## Crystals that contain tantalum: volume per atom and phonon-limited resistivity at 300 K

Below you'll find 9 crystals that contain tantalum with their volume per atom and phonon-limited resistivity at 300 K. These are calculated values. The method was r2SCAN, run in the unnamed plane-wave code.

\begin{tabular}{lrrr}
\hline
crystal & structure & volume per atom (Å³) & resistivity from phonons at 300 K (μΩ cm) \\
\hline
TiTaAl4 & Amm2 & 15.8 & 15.8 \\
TaWSi2Ge2 & Amm2 & 14.7 & 13.9 \\
ZrTaAlC & P6\_3mc & 15.6 & 18.4 \\
Ta2NbCN2 & P-6m2 & 11.0 & 23.7 \\
TaW2N3 & P-62m & 10.4 & 25.4 \\
TaNb2CN2 & P-6m2 & 11.0 & 20.5 \\
TiTa2AlC2 & P6\_3/mmc & 12.9 & 20.2 \\
Ta3C2 & R-3m & 12.7 & 14.2 \\
Ta2AlC & R3m & 14.3 & 13.6 \\
\hline
\end{tabular}

Phonon-limited resistivity at 300 K and volume per atom mostly move in opposite directions. Where the phonon-limited resistivity at 300 K is higher, the volume per atom is usually smaller. Against this, TiTaAl4 has a higher phonon-limited resistivity at 300 K than Ta2AlC (15.8 μΩ cm against 13.6 μΩ cm). Its volume per atom, 15.8 Å³, is larger than that of Ta2AlC, 14.3 Å³. ZrTaAlC and Ta3C2 form a further exception. ZrTaAlC has 18.4 μΩ cm for its phonon-limited resistivity at 300 K and Ta3C2 has 14.2 μΩ cm, so the phonon-limited resistivity at 300 K of ZrTaAlC is higher. Even so, ZrTaAlC has a volume per atom of 15.6 Å³, which is larger than the 12.7 Å³ of Ta3C2.